### Longitudinal speed of sound, bulk modulus, Poisson's ratio and formation energy of crystals that contain cadmium

Here we give the longitudinal speed of sound, bulk modulus, Poisson's ratio and formation energy for 12 crystals that contain cadmium. These are calculated values, obtained with PET-OMat-S in UPET.

```
crystal           structure  longitudinal speed of sound (km/s)  bulk modulus (GPa)  Poisson's ratio  formation energy (eV/atom)
ZnCd2C3N6              C2/m                                 5.3               90.10             0.37                     -0.0237
Cd3Ge3B2C2            P-6m2                                 4.2               83.65             0.38                      0.8790
Cd5Hg3SeS7              R3m                                 3.6               50.21             0.35                     -0.4513
Mg2Cd2Te3Se            Pmmm                                 3.8               48.51             0.27                     -0.5986
MgZnCd2Se4               Pm                                 3.8               46.50             0.33                     -0.7944
Cd2Hg2TeSeS2           Amm2                                 3.2               43.38             0.36                     -0.3470
ZnCd7Te4Se2S2            Pm                                 3.4               41.18             0.34                     -0.5259
Mg3ZnCd4Te5Se3           Pm                                 3.5               38.26             0.33                     -0.6912
CdAg2SnTe2Se2          Ama2                                 2.9               35.52             0.40                     -0.2288
CdTe            zinc blende                                 3.1               34.21             0.34                     -0.4625
MgCdAsCl               P3m1                                 3.5               29.30             0.35                     -0.6593
K3Cd2Cl7             I4/mmm                                 3.6               23.09             0.33                     -1.6748
```

At the two ends of the formation energy range stand Cd3Ge3B2C2, at the top with 0.8790 eV/atom, and K3Cd2Cl7, at the bottom with -1.6748 eV/atom. Sorting the table by Poisson's ratio shows the formation energy mostly increasing along with it. The rule does not hold for every pair. Although MgZnCd2Se4 has the higher Poisson's ratio (0.33, compared with 0.27 for Mg2Cd2Te3Se), its formation energy of -0.7944 eV/atom is lower than the -0.5986 eV/atom of Mg2Cd2Te3Se.